**Calculated change in volume per atom and distance to the site's neighbours for point defects in crystals that contain silver**

The table lists change in volume per atom and distance to the site's neighbours for 10 point defects in crystals that contain silver, calculated with PBE in the unnamed plane-wave code.

```
crystal    crystal structure                                             defect  change in volume (%)  mean distance to neighbours (Å)
Ag                       fcc                                           12.5% Pd                  -2.1                           2.9109
Ag3SbS3                  R3c                         As-doped, cell of 42 atoms                  -0.7                           2.3137
Ni2AgSn                 R-3m  12.5% Cu, +1.6% biaxial strain in the (111) plane                  -0.5                           2.5665
ScAgO2              P6_3/mmc                                             25% Mg                  -0.4                           1.9924
InAg3O2                 R-3m                         Hg-doped, cell of 24 atoms                  -0.1                           2.7764
InAgSe2                I-42d                         Zn-doped, cell of 32 atoms                  -0.1                           2.5428
GaInAg2O4              P-6m2                                            4.17% N                   0.1                           2.0347
AlAgSeS                  R3m     25% Zn, +3% biaxial strain in the (0001) plane                   0.3                           2.2573
LiTi2Ag                 P4mm                                           6.25% Hf                   1.0                           2.9911
Ag2O                   Pn-3m                                            12.5% F                   3.3                           2.2614
```

In this set, distance to the site's neighbours does not follow change in volume per atom in any clear way. Change in volume per atom spans from -2.1 % for Ag with 12.5% Pd to 3.3 % for Ag2O with 12.5% F.